Crystals that contain gallium: elastic constant C33, minimum optical phonon frequency and elastic constant C44

Here we collect 11 crystals that contain gallium and list their elastic constant C33, minimum optical phonon frequency and elastic constant C44. All values were calculated with LDA, using CP2K.

| crystal | C33 (GPa) | min. optical phonon at Γ (cm⁻¹) | C44 (GPa) |
|---|---|---|---|
| GaSe (P6_3/mmc) | 34 | 12 | 7.74 |
| GaInS3 (R32) | 138 | 65 | 22.08 |
| Zn2GaPN4 (I-4) | 293 | 172 | 152.01 |
| GaSe (P-6m2) | 29 | 13 | 9.18 |
| GaInSe2 (P4/mmm) | 123 | 52 | 20.24 |
| GaBP2 (P3m1) | 325 | 118 | 69.90 |
| GaInSe2 (P-3m1) | 35 | 13 | 7.87 |
| GaIn2Bi2P (I-4m2) | 71 | 27 | 29.15 |
| Al3GaBiAs3 (R3m) | 130 | 36 | 31.78 |
| Al2GaAs3 (P3m1) | 149 | 61 | 38.62 |
| Ga2SeS (P-6m2) | 35 | 16 | 9.42 |

A higher elastic constant C33 usually goes with a higher minimum optical phonon frequency in this table. This is a tendency, and it has exceptions. The tendency does not hold everywhere. Take GaSe (P6_3/mmc) and GaSe (P-6m2): GaSe (P6_3/mmc) has the higher elastic constant C33, 34 GPa against 29 GPa, but its minimum optical phonon frequency of 12 cm⁻¹ is lower than the 13 cm⁻¹ of GaSe (P-6m2). The highest minimum optical phonon frequency in the table belongs to Zn2GaPN4, at 172 cm⁻¹, and the lowest to GaSe (P6_3/mmc), at 12 cm⁻¹. If we split the table, the 3 crystals that contain phosphorus average 106 cm⁻¹ in minimum optical phonon frequency, and the rest average 34 cm⁻¹.